Below are 10 point defects in crystals that contain nitrogen. The maximum shift of a host atom and outward shift of the neighbours in the table come from MACE-MPA-0 calculations run in MACE.

| crystal | crystal structure | defect | max. shift of a host atom (Å) | mean outward shift of neighbours (Å) |
|---|---|---|---|---|
| ZrHf3CN3 | Pmm2 | N vacancy (site 2 of 3), cell of 31 atoms | 0.06 | 0.0 |
| Si3Ge3N8 | R3 | Ge-on-Si antisite, cell of 28 atoms | 0.10 | 0.1 |
| GaIn5N6 | P3m1 | N vacancy (site 6 of 6), cell of 35 atoms | 0.13 | −0.1 |
| Ta2NbVN4 | Cm | Ta vacancy (site 1 of 2), cell of 23 atoms | 0.14 | 0.1 |
| ScInN2 | R-3m | Sc vacancy, cell of 27 atoms | 0.18 | 0.2 |
| Si2GeN4 | Imma | Si vacancy (4-fold site), cell of 55 atoms | 0.23 | 0.2 |
| Si3N4 | I-43d | Si vacancy, cell of 27 atoms | 0.24 | 0.2 |
| Sc3AlGaN5 | Cm | Sc vacancy (site 3 of 3), cell of 29 atoms | 0.26 | 0.1 |
| Ga2PN | P3m1 | P-on-N antisite, −4.5% biaxial strain in the (0001) plane, cell of 36 atoms | 0.34 | 0.3 |
| Ta3NbN4O4 | Cm | N vacancy (next to 2 Ta), cell of 35 atoms | 0.38 | 0.3 |

The maximum shift of a host atom ranges from 0.06 Å for the N vacancy in ZrHf3CN3 up to 0.38 Å for the N vacancy in Ta3NbN4O4. There is a tendency for the maximum shift of a host atom to be larger where the outward shift of the neighbours is larger. Compare the Sc vacancy in ScInN2 with the Sc vacancy in Sc3AlGaN5: at 0.2 Å against 0.1 Å, the outward shift of the neighbours of the Sc vacancy in ScInN2 is larger, while its maximum shift of a host atom of 0.18 Å is smaller than the 0.26 Å of the Sc vacancy in Sc3AlGaN5.